For 8 crystals that contain indium, the formation energy and Debye temperature given here were computed at the PBEsol level using GPAW.

```
crystal      structure  formation energy (eV/atom)  elastic Debye temperature (K)
AlInO3              Cc                       -2.20                          413.7
In2SnF6          Fm-3m                       -2.09                          141.7
Al5InN6         P4/mmm                       -0.97                          932.4
Al2InP3           P3m1                       -0.44                          414.6
LuIn2Si         P4/mmm                       -0.31                          237.4
In3As2P         C222_1                       -0.21                          253.4
In3AuSb2Te2      P-4m2                       -0.13                          171.4
InP          rock salt                       -0.04                          318.2
```

Among the crystals listed, InP has the highest formation energy, at -0.04 eV/atom, while AlInO3 has the lowest, at -2.20 eV/atom. Comparing the Debye temperature with the formation energy across the table reveals no consistent pattern. AlInO3 and Al2InP3 have nearly the same Debye temperature (413.7 K and 414.6 K) but clearly different formation energies (-2.20 eV/atom and -0.44 eV/atom).